# Density and mean nearest-neighbour distance of crystals with the rock-salt structure that contain sulfur

VASP calculations with SCAN gave the density and mean nearest-neighbour distance of the 9 crystals with the rock-salt structure that contain sulfur set out in the table. Mean atomic masses are worked out from the formulae alone and are not part of the computed results.

| crystal | density (g/cm³) | mean atomic mass (u) | mean nearest-neighbour distance (Å) |
|---|---|---|---|
| ZnS | 5.0 | 48.7 | 2.528 |
| MgS | 2.7 | 28.2 | 2.592 |
| ScS | 3.6 | 38.5 | 2.606 |
| GeS | 4.4 | 52.3 | 2.697 |
| YS | 4.8 | 60.5 | 2.760 |
| CaS | 2.6 | 36.1 | 2.846 |
| NdS | 6.2 | 88.2 | 2.876 |
| LaS | 5.6 | 85.5 | 2.938 |
| PbS | 7.6 | 119.6 | 2.972 |

Of the crystals listed, PbS has the largest mean nearest-neighbour distance, at 2.972 Å, whilst ZnS has the smallest, at 2.528 Å. Where the mean atomic mass is higher, the mean nearest-neighbour distance is mostly larger as well, though not in every case. It does not hold for ZnS against CaS: mean atomic mass 48.7 u against 36.1 u, but mean nearest-neighbour distance 2.528 Å against 2.846 Å, so the mean nearest-neighbour distance of ZnS is smaller. In the series ScS 2.606 Å, YS 2.760 Å, LaS 2.938 Å, only one element is swapped for the next one down its group, and the mean nearest-neighbour distance increases at every step.